# Worked example: the density, formation energy and volume per atom of crystals that contain indium

For 16 crystals that contain indium, the density, formation energy and volume per atom were computed with WC. The program used was GPAW. The table summarises the results. The mean atomic mass given in the table is not a result of the calculations. It follows directly from the chemical formula.

| crystal | mean atomic mass (u) | density (g/cm³) | formation energy (eV/atom) | volume per atom (Å³) |
|---|---|---|---|---|
| GaIn2Sb3 (Imm2) | 110.8 | 5.681 | -0.09 | 32.38 |
| GaIn2Sb2As (Imm2) | 103.0 | 5.632 | -0.10 | 30.36 |
| In4Sb2AsP (I-4) | 101.1 | 5.542 | -0.13 | 30.29 |
| In2SbP (P3m1) | 95.6 | 5.347 | -0.09 | 29.69 |
| GaInCdSe4 (P222) | 87.5 | 5.428 | -0.55 | 26.78 |
| GaIn2As3 (Imm2) | 87.4 | 5.505 | -0.23 | 26.35 |
| InCuSe2 (P-4m2) | 84.1 | 5.780 | -0.41 | 24.15 |
| GaInCdSiAs4 (I-4) | 78.1 | 5.277 | -0.17 | 24.57 |
| Ga2In2SbP3 (Cmm2) | 73.0 | 4.886 | -0.19 | 24.80 |
| InN (wurtzite) | 64.4 | 6.925 | 0.01 | 15.44 |
| YIn2N3 (P-3m1) | 60.1 | 7.625 | -0.51 | 13.09 |
| ZrInN2 (P4/nmm) | 58.5 | 7.948 | -0.80 | 12.23 |
| YInN2 (R-3m) | 57.9 | 7.208 | -0.86 | 13.35 |
| Y3InN4 (Pmmm) | 54.7 | 6.542 | -1.35 | 13.88 |
| ScIn3O6 (R3) | 48.5 | 6.486 | -2.11 | 12.43 |
| YGa2InO6 (R3) | 43.9 | 6.269 | -2.21 | 11.63 |

Of the crystals in the table, GaIn2Sb3 has the largest volume per atom, 32.38 Å³, and YGa2InO6 has the smallest, 11.63 Å³. In most cases, a crystal whose mean atomic mass is higher also has a volume per atom that is larger. The tendency does not hold for every pair. Compare InCuSe2 and Ga2In2SbP3: InCuSe2 has the higher mean atomic mass (84.1 u against 73.0 u), while its volume per atom is smaller (24.15 Å³ against 24.80 Å³). Of the crystals in the table, 5 contain antimony. Their mean volume per atom is 29.50 Å³, whereas the remaining crystals have a mean of 17.63 Å³.